# Calculated lattice parameter b and mean nearest-neighbour distance of crystals of space group Cmmm that contain chlorine

For 7 crystals of space group Cmmm that contain chlorine I have computed the lattice parameter b and mean nearest-neighbour distance with PBEsol, using the unnamed code. The results are collected in the table below.

| crystal | b (Å) | mean nearest-neighbour distance (Å) |
|---|---|---|
| Cs2InAgBr3Cl3 | 10.9067 | 2.79 |
| Cs2PtI2Cl2 | 11.8131 | 2.73 |
| Li2MnCl4 | 10.2704 | 2.51 |
| RbKAl2Cl8 | 9.0288 | 2.51 |
| Li2FeCl4 | 10.1817 | 2.46 |
| Li2CoCl4 | 10.1689 | 2.43 |
| Li2NiCl4 | 10.0534 | 2.41 |

I find that lattice parameter b and mean nearest-neighbour distance tend to rise together: where the lattice parameter b is larger, the mean nearest-neighbour distance is usually larger as well. I note an exception in Li2CoCl4 and RbKAl2Cl8. Although Li2CoCl4 has a larger lattice parameter b (10.1689 Å) than RbKAl2Cl8 (9.0288 Å), its mean nearest-neighbour distance of 2.43 Å is smaller than the 2.51 Å found for RbKAl2Cl8. Of the crystals in the table, Cs2PtI2Cl2 has the largest lattice parameter b, 11.8131 Å, and RbKAl2Cl8 the smallest, 9.0288 Å.

Calculations of this kind do not show whether all of these crystals can be made, and some of them exist only on paper.